Data on change in volume per atom and density of states near the Fermi level for point defects in crystals that contain silicon

For each of 12 point defects in crystals that contain silicon, the table gives change in volume per atom and density of states near the Fermi level. The values come from calculations with PBE, carried out in the unnamed code.

| crystal | crystal structure | defect | change in volume (%) | DOS within 0.4 eV of the Fermi level (states/eV per atom) |
|---|---|---|---|---|
| Co2NiSi6 | I4/mmm | Pt-doped, cell of 45 atoms | 1.46 | 0.25 |
| PdPt5Si3 | C2 | Co-doped, cell of 36 atoms | -1.04 | 0.32 |
| TiCoSi | P-62m | Ga-doped, cell of 27 atoms | 0.81 | 0.73 |
| LuRu2Si2 | I4/mmm | Ge-doped, cell of 25 atoms | 0.73 | 0.48 |
| ZnSiAs2 | R3m | 25% Ga | 1.14 | 0.19 |
| WSiC2 | P6_3mc | In-doped, cell of 32 atoms | 2.96 | 0.38 |
| TaSiC2 | P3m1 | N-doped, cell of 48 atoms | -0.39 | 0.18 |
| MoSiGe | Pmn2_1 | 12.5% Al | -0.08 | 0.19 |
| W2MoSi4Ge2 | Imm2 | Bi-doped, cell of 27 atoms | 4.04 | 0.22 |
| Si2GeC | Pmn2_1 | 25% B | 2.70 | 0.09 |
| CoPtSi2 | Pmc2_1 | 12.5% In | 4.06 | 0.33 |
| TaW3Si8 | I4/mmm | Bi-doped, cell of 24 atoms | 4.11 | 0.23 |

Between change in volume per atom and density of states near the Fermi level there is no evident correlation here. The highest density of states near the Fermi level in the table belongs to Ga-doped TiCoSi (0.73 states/eV per atom), the lowest density of states near the Fermi level to Si2GeC with 25% B (0.09 states/eV per atom).